# Computed formation energy, density and mean nearest-neighbour distance for crystals of space group Immm

The formation energy, density and mean nearest-neighbour distance shown here for 8 crystals of space group Immm were not measured but calculated, with r2SCAN as implemented in the unnamed code.

```
crystal   formation energy (eV/atom)  density (g/cm³)  mean nearest-neighbour distance (Å)
Li9BiSb2                       −0.70            3.973                               2.8411
TaPd2                          −0.46           14.021                               2.7712
Pd2Mo                          −0.09           11.548                               2.7236
Li9Sb2As                       −0.75            3.194                               2.6938
TiPd2                          −0.66            9.509                               2.6754
Li9SbAs2                       −0.77            3.007                               2.6690
Ti3VS8                         −1.28            3.250                               2.3506
TiV3S8                         −1.01            3.526                               2.2910
```

On the whole, the formation energy increased with the mean nearest-neighbour distance, so that crystals with a larger mean nearest-neighbour distance mostly had a higher formation energy. This did not hold for Li9BiSb2 and Pd2Mo. The mean nearest-neighbour distance of Li9BiSb2, 2.8411 Å, exceeded that of Pd2Mo, 2.7236 Å, but the formation energy of Li9BiSb2 was lower, at −0.70 eV/atom against −0.09 eV/atom. The mean nearest-neighbour distance ranged from 2.2910 Å for TiV3S8 to 2.8411 Å for Li9BiSb2.